The table below lists the band gap and volume per atom of 10 crystals of space group Pm that contain oxygen. I calculated all values with PBE in SIESTA.

| crystal | band gap (eV) | volume per atom (Å³) |
|---|---|---|
| La2LuYO6 | 4.02 | 15.06 |
| TaNbP2O10 | 2.44 | 13.41 |
| Ge2SeSO6 | 2.32 | 16.55 |
| Ta3VO10 | 1.39 | 13.73 |
| MgCdGe2O4 | 1.03 | 14.96 |
| TaNbAs2O10 | 0.85 | 13.78 |
| ZnBe3SeO3 | 0.62 | 11.24 |
| HfTiV2O8 | 0.20 | 16.57 |
| MgMn2CdO4 | 0.00 | 14.15 |
| TaNbSb2O10 | 0.00 | 14.55 |

The volume per atom ranges from 11.24 Å³ for ZnBe3SeO3 up to 16.57 Å³ for HfTiV2O8. Volume per atom does not follow band gap here in any way I can make out.